Using MACE 0.3.16 at the MACE-MPA-0 level, the densities were worked out for 10 crystals of three elements, as the table shows. No calculation was needed for the mean atomic mass, which followed from each formula.

| crystal | structure | mean atomic mass (u) | density (g/cm³) |
|---|---|---|---|
| BaGeF6 | R-3m | 40.5 | 4.590 |
| Co3Cu3Pt2 | P4mm | 94.7 | 12.372 |
| Fe3Co2Ni7 | P-4m2 | 58.0 | 8.603 |
| NaFeF3 | Cmcm | 27.2 | 3.529 |
| MgZn5S6 | P3m1 | 45.3 | 3.630 |
| CaSiGe | R3m | 46.9 | 3.426 |
| LaAgO2 | R-3m | 69.7 | 5.774 |
| TaWC2 | Pmm2 | 97.2 | 14.912 |
| Al2PN | P-4m2 | 24.7 | 2.782 |
| LaIn2Ni | Cmmm | 106.8 | 7.316 |

No crystal in the table exceeded the density of TaWC2, which came to 14.912 g/cm³, and none fell below the 2.782 g/cm³ of Al2PN. Crystals with a higher density mostly had a higher mean atomic mass as well.

The tendency did not hold for BaGeF6 and CaSiGe. Although BaGeF6 had the higher density, 4.590 g/cm³ against 3.426 g/cm³, its mean atomic mass was lower (40.5 u against 46.9 u). What made CaSiGe less dense than BaGeF6 was the space its atoms took up, 22.750 Å³ each compared with 14.650 Å³. Density is the mean atomic mass divided by the volume per atom, and the larger volume of CaSiGe outweighed the greater mass of its atoms. A similar departure appeared when Co3Cu3Pt2 was set beside LaIn2Ni. Although the density of Co3Cu3Pt2 was higher, at 12.372 g/cm³ to 7.316 g/cm³, its mean atomic mass was lower, at 94.7 u against 106.8 u. The lower density of LaIn2Ni came entirely from how much room its atoms took up: 24.243 Å³ per atom, while Co3Cu3Pt2 needed only 12.710 Å³. That outweighed the heavier atoms of LaIn2Ni, because density is mean atomic mass divided by volume per atom.